## Calculated values of band gaps for crystals of three elements

The following table gives the band gaps for 13 crystals of three elements. These values come from PBE calculations carried out in VASP. The geometries entering these calculations had been relaxed with PBE+D3(BJ). No calculation enters the mean atomic mass, which is fixed by the chemical formula.

```
crystal	structure	band gap (eV)	mean atomic mass (u)
NbTeSe	P6_3mc	0.00	99.83
WSeS	P-6m2	0.57	98.29
In2SeS	P3m1	0.52	85.17
GaAuS2	P4/nmm	0.00	82.70
NbSe2Br2	C2/m	0.62	82.13
Mo4Se7S	P3m1	0.58	80.72
MoTeC	Cmc2_1	0.00	78.52
Zr2Se3S	P-3m1	0.00	75.24
Sn3Se2S4	P3m1	0.83	71.37
WMoS4	P-6m2	0.84	68.01
Ga3Se2S	Cm	1.00	66.53
VSn2S6	P-3m1	0.00	53.41
MoSO	P4/nmm	0.00	48.00
```

No systematic trend connects the band gap with the mean atomic mass in the table. Crystals that contain selenium, 8 in number, have a mean band gap of 0.52 eV, whereas the others have one of 0.17 eV. PBE usually gives band gaps smaller than measured values.